### Point defects in crystals that contain bismuth, computed gap between filled and empty levels and maximum atomic spin moment

The table holds calculated gap between filled and empty levels and maximum atomic spin moment of 8 point defects in crystals that contain bismuth. Method: HSE06. Program: the unnamed code. Before these calculations, the structures had been relaxed with r2SCAN.

| crystal | crystal structure | defect | gap between filled and empty levels (eV) | max. spin moment of an atom (μB) |
|---|---|---|---|---|
| MoBiF6 | R-3 | Bi-on-Mo antisite, cell of 32 atoms | 3.5 | 1.998 |
| BiVO4 | I4_1/a | Zr-doped, cell of 24 atoms | 1.8 | 0.786 |
| InAg2BiS4 | Pmn2_1 | Sn-doped, cell of 32 atoms | 0.2 | 0.142 |
| GeBi2O5 | Cmc2_1 | F interstitial, cell of 33 atoms | 1.0 | 0.299 |
| Ti4Bi2O11 | C2/m | Ge-doped, cell of 51 atoms | 2.2 | 0.168 |
| BiFeO3 | R3c | Co-doped, cell of 30 atoms | 2.3 | 3.928 |
| KBi2SbO6 | R3 | K vacancy, cell of 39 atoms | 0.9 | 0.146 |
| SrBiClO2 | Cmcm | 16.7% Se | 1.1 | 0.588 |

Co-doped BiFeO3 has the largest maximum atomic spin moment in the table, 3.928 μB. The smallest maximum atomic spin moment belongs to Sn-doped InAg2BiS4, with 0.142 μB. A larger gap between filled and empty levels mostly goes with a larger maximum atomic spin moment. Compare Ge-doped Ti4Bi2O11 and SrBiClO2 with 16.7% Se. For Ge-doped Ti4Bi2O11, the gap between filled and empty levels is 2.2 eV, for SrBiClO2 with 16.7% Se it is 1.1 eV. So the gap between filled and empty levels of Ge-doped Ti4Bi2O11 is larger. But the maximum atomic spin moment of Ge-doped Ti4Bi2O11, 0.168 μB, is smaller than that of SrBiClO2 with 16.7% Se, 0.588 μB.